Calculated work function, surface energy and mean nearest-neighbour distance for films with (111) faces

Below are 12 films with (111) faces. Their work function, surface energy and mean nearest-neighbour distance come from calculations with PBEsol, run in the unnamed code.

| crystal | crystal structure | film | work function (eV) | surface energy (J/m²) | mean nearest-neighbour distance (Å) |
|---|---|---|---|---|---|
| CoPt3(111) | Cu3Au type | 11.1 Å | 5.501 | 1.936 | 2.6567 |
| Cu3Au(111) | Cu3Au type | 6.4 Å | 5.093 | 1.455 | 2.5747 |
| CoSi2(111) | fluorite | 12.3 Å | 5.051 | 1.711 | 2.2810 |
| TaCo3(111) | Cu3Au type | 4.1 Å | 4.860 | 3.004 | 2.4191 |
| HfRh3(111) | Cu3Au type | 4.5 Å | 4.624 | 2.419 | 2.6368 |
| NiSi2(111) | fluorite | 18.7 Å | 4.569 | 1.231 | 2.3169 |
| ScAl3(111) | Cu3Au type | 11.8 Å | 4.340 | 1.398 | 2.8424 |
| Ti3Ag(111) | Cu3Au type | 9.3 Å | 4.255 | 1.896 | 2.7919 |
| In8Ag3Au(111) | Pm-3m | 3.8 Å | 4.220 | 0.598 | 2.7726 |
| W(111) | bcc | 6.4 Å | 4.166 | 4.050 | 2.6177 |
| NbCd3(111) | Cu3Au type | 12.2 Å | 4.163 | 1.564 | 2.9371 |
| CeAl3(111) | Cu3Au type | 9.9 Å | 3.467 | 1.306 | 2.8857 |

NbCd3(111) has the largest mean nearest-neighbour distance in the table, 2.9371 Å. At the other end, CoSi2(111) has the smallest mean nearest-neighbour distance, 2.2810 Å. For most crystals here, the mean nearest-neighbour distance and the work function change in opposite directions. A larger mean nearest-neighbour distance usually comes with a smaller work function. The tendency does not hold everywhere. Take CoPt3(111) and NiSi2(111). The mean nearest-neighbour distance of CoPt3(111) is 2.6567 Å and that of NiSi2(111) is 2.3169 Å, so CoPt3(111) has the larger mean nearest-neighbour distance. Even so, the work function of CoPt3(111) is larger than that of NiSi2(111), 5.501 eV compared with 4.569 eV.